## Table of density, mean nearest-neighbour distance and formation energy for crystals of space group Pmmn

Listed are 6 crystals of space group Pmmn with their density, mean nearest-neighbour distance and formation energy, all computed at the PET-OMat-S level in UPET.

```
crystal  density (g/cm³)  mean nearest-neighbour distance (Å)  formation energy (eV/atom)
NiPdSi2             7.03                                 2.39                     −0.4325
VNi3                8.45                                 2.48                     −0.2466
Cu3Pb              10.24                                 2.58                      0.1625
CoCu2Sn             9.20                                 2.58                      0.0869
Cu3Ge               8.59                                 2.59                     −0.0056
MgZn                4.02                                 2.88                     −0.0141
```

The density ranges from 4.02 g/cm³ for MgZn to 10.24 g/cm³ for Cu3Pb. As a rule, the density is higher where the formation energy is higher.

MgZn is an exception: its formation energy is higher than that of NiPdSi2 (−0.0141 eV/atom against −0.4325 eV/atom), yet its density is lower (4.02 g/cm³ against 7.03 g/cm³). The density averages 9.34 g/cm³ among the 3 crystals that contain copper and 6.50 g/cm³ among the others.